## The substitution energy, change in volume per atom and distance to the site's neighbours of point defects in crystals that contain molybdenum

For 11 point defects in crystals that contain molybdenum we have calculated the substitution energy, change in volume per atom and distance to the site's neighbours with PBE+D3(BJ), using VASP 6.6.1, and the results are collected in the following table.

```
crystal     crystal structure                                                               defect  substitution energy (eV)  change in volume (%)  mean distance to neighbours (Å)
NbMoS4                  P-6m2                                           As-doped, cell of 24 atoms                     2.239                 0.198                           2.6418
W3MoTe4Se4               P3m1                                           Br-doped, cell of 36 atoms                     1.369                 0.287                           2.6619
Mo4Te3Se5                P3m1                                           As-doped, cell of 36 atoms                     1.235                -0.762                           2.5286
NbMoSeS3                 P3m1                                           Te-doped, cell of 24 atoms                     0.995                 2.513                           2.7038
NbMoSe2S2                P3m1  I-doped, −0.8% biaxial strain in the (0001) plane, cell of 24 atoms                     0.878                 0.628                           2.7286
ReMoSn2S8                Pmm2                                           Sb-doped, cell of 24 atoms                     0.503                -0.314                           2.6539
Mo2Se3S                  P3m1                                           Sc-doped, cell of 24 atoms                     0.340                 1.611                           2.5913
NbMo3Se8                 Pmm2                                           Cl-doped, cell of 24 atoms                     0.211                -1.439                           2.4685
NbW2MoSe8                Pmm2                                            S-doped, cell of 24 atoms                    -0.470                -0.736                           2.4105
TiMoSeS3                 P3m1                                           Cl-doped, cell of 24 atoms                    -0.693                 0.902                           2.5116
Mo4Te3SeS4                 Cm                                           Nb-doped, cell of 24 atoms                    -1.044                 0.226                           2.4950
```

We can see a general tendency here: where the distance to the site's neighbours is larger, the substitution energy is mostly higher as well. I-doped NbMoSe2S2 is one case that doesn't fit. Its distance to the site's neighbours of 2.7286 Å is larger than the 2.6418 Å of As-doped NbMoS4. Its substitution energy of 0.878 eV is lower than the 2.239 eV of As-doped NbMoS4. The substitution energy is highest for As-doped NbMoS4, where it reaches 2.239 eV, and lowest for Nb-doped Mo4Te3SeS4, where it comes to -1.044 eV.